**Calculated gap between filled and empty levels, outward shift of the neighbours and maximum atomic spin moment of point defects in crystals that contain chlorine**

We report the gap between filled and empty levels, outward shift of the neighbours and maximum atomic spin moment of 8 point defects in crystals that contain chlorine. The values were obtained from PBE calculations in GPAW.

| crystal | crystal structure | defect | gap between filled and empty levels (eV) | mean outward shift of neighbours (Å) | max. spin moment of an atom (μB) |
|---|---|---|---|---|---|
| Li5CuCl6 | P3m1 | Cl vacancy (site 4 of 6), cell of 35 atoms | 0.56 | -0.2 | 0.1 |
| NaLiBrCl | R3m | Br vacancy, cell of 27 atoms | 0.25 | 0.0 | 0.0 |
| Na2BrCl | R-3m | Cl vacancy, cell of 27 atoms | 0.09 | 0.0 | 0.0 |
| CdSnCl6 | – | Cl-on-Sn antisite, sheet, cell of 32 atoms | 0.14 | 0.0 | 0.2 |
| CsK3Cl4 | Pm-3m | Cl vacancy (next to 6 K), cell of 31 atoms | 0.16 | 0.1 | 0.0 |
| K2NaCl3 | P-3m1 | K vacancy, cell of 23 atoms | 0.00 | 0.1 | 0.1 |
| KNaCl2 | R-3m | Na vacancy, cell of 27 atoms | 0.00 | 0.2 | 0.0 |
| Li2ReCl6 | – | Re vacancy, sheet, cell of 35 atoms | 0.00 | 0.4 | 1.6 |

Averaged over the 3 crystals that contain lithium, the gap between filled and empty levels is 0.27 eV, against 0.08 eV for the rest. In most cases, the crystals with the larger outward shift of the neighbours have the smaller gap between filled and empty levels. A departure from this pattern appears for the Cl vacancy in CsK3Cl4 and the Cl vacancy in Na2BrCl. The outward shift of the neighbours is larger for the Cl vacancy in CsK3Cl4 (0.1 Å) than for the Cl vacancy in Na2BrCl (0.0 Å), yet the gap between filled and empty levels is larger for the Cl vacancy in CsK3Cl4 (0.16 eV) than for the Cl vacancy in Na2BrCl (0.09 eV).